The table below lists the mean nearest-neighbour distance, electron affinity and minimum direct gap of 15 films that contain cadmium, which I calculated with r2SCAN in the unnamed code.

| crystal | crystal structure | film | mean nearest-neighbour distance (Å) | electron affinity (eV) | minimum direct gap (eV) |
|---|---|---|---|---|---|
| CdO(10-10) | wurtzite | 15.7 Å | 2.154 | 5.3 | 0.41 |
| Cs4CdAsP(11-20) | R3m | 6.2 Å | 3.058 | 0.9 | 0.71 |
| Mg2ZnCdSe4(100) | I-42m | 14.8 Å | 2.460 | 5.3 | 0.90 |
| Cd4TeS3(11-20) | R-3m | 3.9 Å | 2.522 | 4.0 | 1.43 |
| CdSnO3(11-20) | R-3 | 11.0 Å | 2.065 | 5.4 | 1.61 |
| CdHg2Te2Se(11-20) | P3m1 | 4.6 Å | 2.679 | 3.6 | 1.79 |
| CdHgTeS(11-20) | R3m | 4.5 Å | 2.548 | 3.8 | 1.86 |
| Zn2Cd3Te3S2(11-20) | R3m | 8.5 Å | 2.531 | 3.7 | 1.96 |
| ScInCdO4(11-20) | R3m | 6.8 Å | 2.073 | 3.8 | 2.08 |
| CdS(11-20) | wurtzite | 12.6 Å | 2.499 | 4.3 | 2.09 |
| CdSiN2(010) | Pna2_1 | 6.7 Å | 1.814 | 4.0 | 2.14 |
| ZnCdSeS(11-20) | R3m | 8.0 Å | 2.412 | 4.0 | 2.15 |
| Zn2Cd2HgS5(11-20) | R3m | 6.0 Å | 2.382 | 4.0 | 2.24 |
| Cd2SeS(110) | I-42d | 4.2 Å | 2.495 | 3.7 | 2.39 |
| MgZn2Cd2Te5(11-20) | R3m | 4.5 Å | 2.645 | 3.0 | 2.72 |

Looking at the electron affinities and mean nearest-neighbour distances together, a larger electron affinity is mostly accompanied by a smaller mean nearest-neighbour distance. For CdS(11-20) and ScInCdO4(11-20), the trend is reversed: CdS(11-20) has the larger electron affinity of the two (4.3 eV and 3.8 eV), but the mean nearest-neighbour distance of CdS(11-20) (2.499 Å) is larger than that of ScInCdO4(11-20) (2.073 Å). In this set, the mean nearest-neighbour distance is largest for Cs4CdAsP(11-20) and smallest for CdSiN2(010).